The table contains 10 bismuth-doped crystals together with their distance to the site's neighbours, change in volume per atom and maximum gap near the Fermi level, which were calculated with PBEsol in the unnamed plane-wave code.

| crystal | crystal structure | defect | mean distance to neighbours (Å) | change in volume (%) | max. gap near the Fermi level (eV) |
|---|---|---|---|---|---|
| Ge4Sn2Te3Se3 | Cm | Bi-doped, cell of 36 atoms | 3.0567 | 0.08 | 0.20 |
| MnNiF4 | Cmmm | Bi-doped, cell of 24 atoms | 2.2842 | 8.70 | 0.64 |
| Zn2CdHgSe2S2 | Pm | Bi-doped, cell of 32 atoms | 2.7626 | 1.30 | 0.77 |
| MgSe | rock salt | Bi-doped, cell of 54 atoms | 2.8727 | 1.47 | 0.79 |
| BaSrTi2O6 | R3m | Bi-doped, cell of 40 atoms | 2.1431 | 4.83 | 0.80 |
| Si4SnC5 | R3m | Bi-doped, cell of 40 atoms | 2.1743 | 2.88 | 0.93 |
| SrTiO3 | I4/mcm | Bi-doped, cell of 40 atoms | 2.1417 | 3.71 | 1.07 |
| KAuS | Cmcm | Bi-doped, cell of 24 atoms | 2.6469 | 3.39 | 1.09 |
| Ba2SnO4 | I4/mmm | Bi-doped, cell of 35 atoms | 2.1941 | 2.45 | 1.82 |
| ScTaO4 | P2/c | Bi-doped, cell of 24 atoms | 2.1054 | 2.09 | 2.19 |

Of all the crystals in the table, Bi-doped ScTaO4 had the largest maximum gap near the Fermi level (2.19 eV), and Bi-doped Ge4Sn2Te3Se3 had the smallest maximum gap near the Fermi level (0.20 eV). I found that a larger distance to the site's neighbours usually went together with a smaller maximum gap near the Fermi level.

The trend was broken by Bi-doped KAuS and Bi-doped BaSrTi2O6: although the distance to the site's neighbours of Bi-doped KAuS (2.6469 Å) was larger than that of Bi-doped BaSrTi2O6 (2.1431 Å), its maximum gap near the Fermi level (1.09 eV) was larger than that of Bi-doped BaSrTi2O6 (0.80 eV). Averaged over the 4 crystals that contain oxygen, the maximum gap near the Fermi level was 1.47 eV. For the other crystals it was 0.74 eV.